## Computed volume per atom, Fermi velocity and formation energy across crystals that contain vanadium

The table lists volume per atom, Fermi velocity and formation energy for 6 crystals that contain vanadium. All values were calculated with SCAN in GPAW.

| crystal | structure | volume per atom (Å³) | mean Fermi velocity (×10⁵ m/s) | formation energy (eV/atom) |
|---|---|---|---|---|
| VB2 | P6/mmm | 7.8 | 5.1 | -0.73 |
| VC | rock salt | 8.9 | 4.9 | -0.52 |
| VRuGe | P-6m2 | 13.8 | 4.4 | -0.34 |
| VPd3 | Cu3Au type | 14.5 | 3.1 | -0.30 |
| VCl | rock salt | 18.6 | 4.6 | -0.27 |
| TaVW2 | Pmmm | 15.4 | 5.2 | -0.06 |

No clear link between Fermi velocity and volume per atom appears here. Compare the two ends. TaVW2 shows the highest Fermi velocity, 5.2 ×10⁵ m/s. VPd3 shows the lowest Fermi velocity, 3.1 ×10⁵ m/s.